# Table of elastic constant C13 and elastic constant C11 for crystals that contain aluminium

UPET 0.3.1 calculations with PET-OMat-S supplied the elastic constant C13 and elastic constant C11 of the 14 crystals that contain aluminium tabulated below.

| crystal | C13 (GPa) | C11 (GPa) |
|---|---|---|
| NbAlC2 (P-6) | 131 | 171.6 |
| YAlN2 (P-3m1) | 73 | 317.1 |
| GaAlAs2 (P4/mmm) | 34 | 117.1 |
| AlIn6Sb4P3 (R3m) | 25 | 77.5 |
| SrAlGaS4 (P4/nbm) | 15 | 54.0 |
| ZrHfAlAsTe2 (P-4m2) | 58 | 146.7 |
| Al4CoNi (R-3m) | 82 | 167.0 |
| MnAl2CoPt4 (R-3m) | 125 | 233.4 |
| Al2In3Sb4N (R3m) | 27 | 56.8 |
| Al2In3BN6 (P31m) | 83 | 252.4 |
| TaAlCu2 (P4mm) | 133 | 215.6 |
| NbAl5 (R-3c) | 77 | 171.5 |
| AlPtW6 (P-4m2) | 148 | 480.4 |
| VAlC2 (R3m) | 112 | 255.0 |

Of the crystals listed, AlPtW6 has the highest elastic constant C11, 480.4 GPa, and SrAlGaS4 the lowest, 54.0 GPa. In most cases, a crystal whose elastic constant C13 is higher also has a higher elastic constant C11. NbAlC2 runs against this tendency: its elastic constant C13 of 131 GPa is higher than that of YAlN2 (73 GPa), yet its elastic constant C11, 171.6 GPa, is lower than the 317.1 GPa of YAlN2.